# Density of states near the Fermi level and mean nearest-neighbour distance computed for crystals of space group P-3m1

Calculations with PBEsol in CP2K were carried out for 9 crystals of space group P-3m1, and the resulting density of states near the Fermi level and mean nearest-neighbour distance are tabulated below.

| crystal | DOS within 0.2 eV of the Fermi level (states/eV per atom) | mean nearest-neighbour distance (Å) |
|---|---|---|
| Hf2Nb | 0.876 | 2.91 |
| Hf2V | 0.922 | 2.77 |
| Zr3CN2 | 0.295 | 2.29 |
| Al3Cu2 | 0.259 | 2.47 |
| Ag3Bi2 | 0.462 | 2.90 |
| Co2PtSi6 | 0.244 | 2.30 |
| ZrMoN2 | 0.324 | 2.21 |
| BaMn2P2 | 0.740 | 2.45 |
| Hf2Ta | 1.256 | 3.02 |

A density of states near the Fermi level of 1.256 states/eV per atom is calculated for Hf2Ta, the highest value in the table. The lowest, 0.244 states/eV per atom, belongs to Co2PtSi6. Crystals with a higher density of states near the Fermi level tend to have a larger mean nearest-neighbour distance as well. An exception is ZrMoN2: its density of states near the Fermi level is higher than that of Al3Cu2 (0.324 states/eV per atom against 0.259 states/eV per atom), yet its mean nearest-neighbour distance is smaller (2.21 Å against 2.47 Å). The density of states near the Fermi level does not change monotonically in the series Hf2V 0.922 states/eV per atom, Hf2Nb 0.876 states/eV per atom, Hf2Ta 1.256 states/eV per atom, although only one element is replaced down its group. The 3 crystals that contain hafnium have a mean density of states near the Fermi level of 1.018 states/eV per atom, the others one of 0.387 states/eV per atom.